# Results for crystals of space group P3m1 that contain chlorine: volume per atom and density

For 15 crystals of space group P3m1 that contain chlorine, the volume per atom and density were calculated with PBE+D3(BJ) in VASP 6.6.1 and are given below.

```
crystal	volume per atom (Å³)	density (g/cm³)
Cd2AsCl	29.2	4.77
Cd2PCl	27.7	4.37
ZnCdAsCl	25.8	4.63
AuBiSbCl	25.3	9.25
MgZnAsCl	24.1	3.45
AuSbPCl	23.9	6.68
AgAuCl2	23.4	6.67
Mg2BrCl3	23.1	2.82
ZrPCl	22.9	3.81
ZnPbNCl	22.6	5.92
Na2CuBr2Cl	21.9	3.86
NbSbP2Cl2	21.4	4.50
CuAu2Br2Cl	20.7	8.74
SnNCl	18.5	5.02
Li2CuBr2Cl	18.2	4.14
```

- Of all entries, the volume per atom is largest for Cd2AsCl, at 29.2 Å³, and smallest for Li2CuBr2Cl, at 18.2 Å³.
- There is no clear relation between density and volume per atom in this table.
- Density is set by two quantities: mean atomic mass and volume per atom. Their ratio in u/Å³, multiplied by 1.6605, is the density in g/cm³.
- The mean volume per atom is 27.6 Å³ for the 3 crystals that contain cadmium and 22.2 Å³ for all others.